Crystals of space group P4/mmm that contain phosphorus: volume per atom and formation energy

We run VASP with PBE on 15 crystals of space group P4/mmm that contain phosphorus and report their calculated volume per atom and formation energy in the table.

| crystal | volume per atom (Å³) | formation energy (eV/atom) |
|---|---|---|
| CsLaP2O7 | 12.8 | -2.08 |
| Ba2InPO6 | 13.8 | -2.04 |
| Sc2PBrCl2 | 24.1 | -1.48 |
| Ba3ZnP2O | 31.9 | -1.28 |
| RbPrV4P4 | 19.4 | -0.77 |
| RbCaCo4P4 | 17.1 | -0.71 |
| ZnSnPF | 19.5 | -0.68 |
| CuSnPF | 17.9 | -0.67 |
| InPd5P | 15.9 | -0.56 |
| TaAsP | 15.7 | -0.34 |
| NbP4 | 16.8 | -0.28 |
| Mg2Ni8P | 12.0 | -0.23 |
| HgPt5P | 16.3 | -0.20 |
| FeNiP4 | 13.4 | -0.17 |
| In2PN | 17.4 | 0.44 |

Ba3ZnP2O shows the largest volume per atom in the table (31.9 Å³), while Mg2Ni8P shows the smallest (12.0 Å³). We find no clear link between the volume per atom and the formation energy in this set. RbCaCo4P4 and In2PN have nearly the same volume per atom (17.1 Å³ and 17.4 Å³) but clearly different values of the formation energy (-0.71 eV/atom and 0.44 eV/atom).

Volumes from PBE tend to come out slightly larger than measured ones, which makes the densities slightly too low. Some of these crystals exist only on paper, and calculations like these do not reveal whether every one of them can be made.